### Computed values of change in volume per atom and distance to the site's neighbours for point defects in crystals that contain aluminium

The table below lists the change in volume per atom and distance to the site's neighbours of 8 point defects in crystals that contain aluminium, as calculated with PBEsol in GPAW.

```
crystal     crystal structure                                           defect  change in volume (%)  mean distance to neighbours (Å)
TaNbAl6                  C2/m                       Ge-doped, cell of 24 atoms                -0.211                            2.825
Al4SbAs2P                  Pm                       Te-doped, cell of 32 atoms                 0.128                            2.703
BaAl9Fe2               P6/mmm                                         16.7% Cu                 0.475                            2.521
Al3Ga4As7                  C2                       Ge-doped, cell of 28 atoms                 1.152                            2.508
AlNi                     Cmmm  25% Mn, +1.6% biaxial strain in the (110) plane                 0.175                            2.500
Al2BP3                   P3m1                       Cd-doped, cell of 24 atoms                 0.731                            2.451
AlGaIn2As4                I-4                       Si-doped, cell of 32 atoms                 0.406                            2.408
ZnAl2O4                spinel                                         12.5% Si                 1.396                            1.833
```

Among the crystals in the table, ZnAl2O4 with 12.5% Si has the largest change in volume per atom, at 1.396 %, while Ge-doped TaNbAl6 has the smallest, at -0.211 %. A larger change in volume per atom is usually accompanied by a smaller distance to the site's neighbours in this table. An exception is Ge-doped Al3Ga4As7 compared with Si-doped AlGaIn2As4. Its change in volume per atom is larger: 1.152 % versus 0.406 %. Its distance to the site's neighbours is larger: 2.508 Å versus 2.408 Å. A further counterexample is provided by BaAl9Fe2 with 16.7% Cu and AlNi with 25% Mn. Although the change in volume per atom of BaAl9Fe2 with 16.7% Cu is larger (0.475 % against 0.175 %), its distance to the site's neighbours is larger, at 2.521 Å as opposed to 2.500 Å for AlNi with 25% Mn.